Here the change in volume per atom and distance to the site's neighbours of 17 point defects in crystals that contain titanium are shown. Each value was calculated in UPET, with PET-OMat-S as the method.

```
crystal,crystal structure,defect,change in volume (%),mean distance to neighbours (Å)
TiTaO4,I4_1md,16.7% Mn,0.89,2.17
Ti2Si3Ge,C222,"Al-doped, cell of 24 atoms",0.85,2.88
TiCu4W,F-43m,25% Ta,0.84,2.89
TiFe2Sn,Heusler,25% Nb,1.28,2.64
TiSi,Cmmm,"Sb-doped, cell of 32 atoms",3.43,2.90
Ti,P6/mmm,"Nb-doped, cell of 48 atoms",0.20,2.89
TiTa2WSi4,Pmm2,"Nb-doped, cell of 32 atoms",0.20,2.82
Ba2TiSnO6,Fm-3m,"Ta-doped, cell of 40 atoms",-0.39,2.03
MgTiNi2Sb2,I-42d,12.5% Te,0.25,2.86
ZrTiSi2O8,Pm,6.25% N,5.64,1.68
ZrHfTi2Si8,Cm,"W-doped, cell of 24 atoms",-0.28,2.69
Ti4As3,I-43d,"Mn-doped, cell of 28 atoms",-0.60,2.71
Ti5Al2C3,R-3m,16.7% Pb,1.62,3.03
TiB,Pnma,"W-doped, cell of 32 atoms",-0.53,2.37
Ti4Si3Ge,Fmmm,8.33% As,1.39,2.85
Ti6CN5,Cmmm,"Cr-doped, cell of 24 atoms",-0.91,2.11
Ti4Al2CN,P-3m1,25% Ga,-0.29,2.93
```

No clear relation between distance to the site's neighbours and change in volume per atom can be seen in this table. The smallest distance to the site's neighbours in this set, 1.68 Å, belongs to ZrTiSi2O8 with 6.25% N, and the largest distance to the site's neighbours, 3.03 Å, belongs to Ti5Al2C3 with 16.7% Pb.

The distance to the site's neighbours of Sb-doped TiSi (2.90 Å) is close to that of Ti4Al2CN with 25% Ga (2.93 Å). Their change in volume per atom, however, differs clearly, with 3.43 % for Sb-doped TiSi against −0.29 % for Ti4Al2CN with 25% Ga. The 3 crystals that contain oxygen have a mean distance to the site's neighbours of 1.96 Å. For the others, a mean of 2.75 Å is found.